Computed density of states near the Fermi level, defect formation energy and maximum shift of a host atom of selected carbon interstitials

Table contents: density of states near the Fermi level, defect formation energy and maximum shift of a host atom of 14 carbon interstitials, from r2SCAN calculations performed with the unnamed code.

| crystal | crystal structure | defect | DOS within 0.4 eV of the Fermi level (states/eV per atom) | defect formation energy (eV) | max. shift of a host atom (Å) |
|---|---|---|---|---|---|
| Ti4TaC4 | I4/m | C interstitial, cell of 37 atoms | 0.29 | -2.564 | 0.09 |
| LaY | R3m | C interstitial, cell of 25 atoms | 1.43 | -0.750 | 0.14 |
| Ta2WMoP4 | Amm2 | C interstitial, cell of 25 atoms | 0.30 | 3.569 | 0.14 |
| W2C | Pbcn | C interstitial, cell of 25 atoms | 0.47 | 1.788 | 0.16 |
| Sc3AuRu2 | P4/mmm | C interstitial, cell of 25 atoms | 0.42 | 0.558 | 0.19 |
| WSi2 | I4/mmm | C interstitial, cell of 28 atoms | 0.13 | 4.875 | 0.23 |
| WMo8 | I4/mmm | C interstitial, cell of 28 atoms | 0.62 | 1.738 | 0.35 |
| CoTe2 | Pnnm | C interstitial, cell of 25 atoms | 0.67 | 4.088 | 0.38 |
| V15Ru | Pm-3m | C interstitial, cell of 33 atoms | 1.23 | -0.926 | 0.44 |
| Al3In | I4/mmm | C interstitial, cell of 37 atoms | 0.39 | 0.788 | 0.46 |
| Ta3Ge | Pm-3n | C interstitial, cell of 33 atoms | 0.64 | 1.214 | 0.53 |
| Be12Pt | I4/mmm | C interstitial, cell of 53 atoms | 0.16 | 3.306 | 0.53 |
| GeSn4C3 | R3m | C interstitial, cell of 33 atoms | 0.14 | 2.410 | 1.80 |
| Ta4Nb4CN3 | P3m1 | C interstitial, cell of 49 atoms | 0.42 | -0.846 | 2.43 |

The maximum shift of a host atom ranges from 0.09 Å for the C interstitial in Ti4TaC4 to 2.43 Å for the C interstitial in Ta4Nb4CN3. No correlation between density of states near the Fermi level and maximum shift of a host atom can be identified from these values. Mean maximum shift of a host atom: 1.12 Å for the 4 crystals that contain carbon, 0.34 Å for the rest.

The defects considered carry no charge, and the elemental phases serve as the source and sink of exchanged atoms.